For 7 elemental crystals, the volume per atom and density were calculated with PBE. The calculations were performed with VASP 6.6.1, and the results are collected in the table.

```
crystal        volume per atom (Å³)  density (g/cm³)
Co (Fmmm)                      11.6             8.46
Cr (Pm-3m)                     12.8             6.75
Cu (I4_1/amd)                  13.3             7.96
Al (Fd-3m)                     17.5             2.57
Ga (Fmmm)                      20.1             5.77
P (P-4n2)                      21.0             2.45
Sr (P-1)                       55.1             2.64
```

In general, a higher density is accompanied by a smaller volume per atom. This trend is not followed by Cu and Cr. For Cu, the density is 7.96 g/cm³ and the volume per atom is 13.3 Å³, while for Cr they are 6.75 g/cm³ and 12.8 Å³. Thus the density of Cu is higher, but its volume per atom is larger. Cu is denser than Cr even though more volume is occupied per atom in Cu. This follows from the mean atomic mass, which is 64 u for Cu and 52 u for Cr. Of the crystals listed, Co has the highest density (8.46 g/cm³) and P the lowest density (2.45 g/cm³).